Table of calculated shear modulus, longitudinal speed of sound and Debye temperature for crystals that contain lead

The table lists the calculated shear modulus, longitudinal speed of sound and Debye temperature of 7 crystals that contain lead. All values were obtained with PET-OMAD-S in UPET.

```
crystal     structure  shear modulus (GPa)  longitudinal speed of sound (km/s)  elastic Debye temperature (K)
Pb4Te3S         Pm-3m                21.35                               3.003                          170.1
CsPbICl2       P4/mmm                 6.56                               2.546                          118.6
SiGeSnPb5        P222                12.75                               2.686                          133.8
IrPb        NiAs type                40.15                               3.458                          193.5
ZnPb4TeSe4       P3m1                18.51                               2.933                          168.3
CaPb3Te4        Pm-3m                21.08                               3.081                          175.0
Ru4Si3Pb           R3                75.95                               5.294                          376.9
```

The shear modulus is highest for Ru4Si3Pb (75.95 GPa) and lowest for CsPbICl2 (6.56 GPa). In general, a higher Debye temperature is accompanied by a higher shear modulus. Counter to this tendency, the shear modulus of CaPb3Te4 (21.08 GPa) is lower than that of Pb4Te3S (21.35 GPa), even though the Debye temperature of CaPb3Te4 is higher (175.0 K vs 170.1 K).